**Point defects in crystals that contain oxygen compared by maximum atomic spin moment and maximum gap near the Fermi level**

For 11 point defects in crystals that contain oxygen, the maximum atomic spin moment and maximum gap near the Fermi level were calculated with DSH using the unnamed plane-wave code, and the results are collected below. The crystal structures were relaxed with r2SCAN before these calculations.

| crystal | crystal structure | defect | max. spin moment of an atom (μB) | max. gap near the Fermi level (eV) |
|---|---|---|---|---|
| TiZnO3 | R3c | Bi-doped, cell of 40 atoms | 0.161 | 1.75 |
| Ag2SO3 | P2_1/c | Bi-doped, cell of 48 atoms | 0.251 | 2.79 |
| LiNbO3 | R3c | Pb-doped, cell of 40 atoms | 0.294 | 3.33 |
| ScTaO4 | P2/c | 25% Hf | 0.437 | 5.25 |
| SrSc2O4 | Cmcm | K-doped, cell of 42 atoms | 0.518 | 3.07 |
| InGaZnO4 | R3m | Na-doped, cell of 49 atoms | 0.574 | 2.36 |
| MgO2 | Pa-3 | Br-doped, cell of 48 atoms | 0.677 | 5.99 |
| ZrO2 | Pca2_1 | 12.5% Ca | 0.719 | 3.12 |
| CdSnO3 | R-3 | N-doped, cell of 40 atoms | 0.770 | 3.20 |
| WO3 | P4/nmm | 25% Hf | 1.153 | 2.04 |
| GeNi2O4 | spinel | Cl-doped, cell of 56 atoms | 1.831 | 2.15 |

The maximum atomic spin moment ranges from 0.161 μB for Bi-doped TiZnO3 up to 1.831 μB for Cl-doped GeNi2O4. No clear link between the maximum gap near the Fermi level and the maximum atomic spin moment shows up in these results.